The table below lists the longitudinal speed of sound, elastic constant C44 and volume per atom of 8 crystals that contain niobium. All values were calculated with SevenNet-0 in SevenNet.

```
crystal,structure,longitudinal speed of sound (km/s),C44 (GPa),volume per atom (Å³)
Ti2NbN3,P-3m1,8.0,163.69,10.133
Li2TaNbO6,R-3,6.4,93.67,11.001
Nb6CN2,P-31m,6.6,74.31,14.024
NbIr6Mo,P-6m2,4.7,71.41,15.007
TaNbC,R3m,5.4,51.39,14.217
NbMoSi4,P4/mmm,6.7,48.30,14.315
NbW3,P4/mmm,4.7,47.87,16.581
La2NbVO8,I-4,5.4,32.70,14.193
```

In most cases, a higher elastic constant C44 was accompanied by a smaller volume per atom. This did not hold for NbIr6Mo and La2NbVO8. The elastic constant C44 of NbIr6Mo, 71.41 GPa, exceeded that of La2NbVO8, 32.70 GPa, but the volume per atom of NbIr6Mo was larger, at 15.007 Å³ against 14.193 Å³. The elastic constant C44 ranged from 32.70 GPa for La2NbVO8 to 163.69 GPa for Ti2NbN3.